# Calculated minimum optical phonon frequency, linear thermal expansion coefficient at 300 K, longitudinal speed of sound and Poisson's ratio of crystals that contain selenium

Calculated values of minimum optical phonon frequency, linear thermal expansion coefficient at 300 K, longitudinal speed of sound and Poisson's ratio are given below for 12 crystals that contain selenium. All calculations were performed with PBEsol in VASP 6.6.1.

| crystal | min. optical phonon at Γ (cm⁻¹) | linear thermal expansion at 300 K (×10⁻⁶/K) | longitudinal speed of sound (km/s) | Poisson's ratio |
|---|---|---|---|---|
| LuBSe3 (R-3c) | 11 | 4 | 3.96 | 0.3230 |
| HgCdSe2 (P-4m2) | 26 | 3 | 3.23 | 0.3716 |
| SiSe2 (Cc) | 36 | 15 | 3.16 | 0.2156 |
| NaNbSe2 (P6_3/mmc) | 40 | 13 | 4.69 | 0.2398 |
| YTaSe4 (P2/c) | 43 | 8 | 3.73 | 0.3692 |
| Ga2CdSe4 (I-4) | 64 | 9 | 3.45 | 0.2650 |
| RbLaSe2 (R-3m) | 66 | 16 | 3.57 | 0.2594 |
| RbLuSe2 (R-3m) | 68 | 16 | 3.51 | 0.2396 |
| LiInSe2 (R-3m) | 80 | 23 | 3.94 | 0.2254 |
| KYSe2 (R-3m) | 101 | 16 | 4.16 | 0.2380 |
| ZrSiSe (P4/nmm) | 113 | 9 | 6.12 | 0.2195 |
| NaScSe2 (R-3m) | 129 | 18 | 4.55 | 0.2381 |

Crystals with a higher minimum optical phonon frequency mostly have a larger linear thermal expansion coefficient at 300 K as well. Not all crystals follow this pattern. For ZrSiSe, the minimum optical phonon frequency is 113 cm⁻¹ and thus higher than the 66 cm⁻¹ of RbLaSe2, while the linear thermal expansion coefficient at 300 K of ZrSiSe (9 ×10⁻⁶/K) is smaller than that of RbLaSe2 (16 ×10⁻⁶/K). A second departure is seen between Ga2CdSe4 and SiSe2. The minimum optical phonon frequency is higher for Ga2CdSe4 (64 cm⁻¹) than for SiSe2 (36 cm⁻¹), whereas the linear thermal expansion coefficient at 300 K is smaller for Ga2CdSe4 (9 ×10⁻⁶/K) than for SiSe2 (15 ×10⁻⁶/K).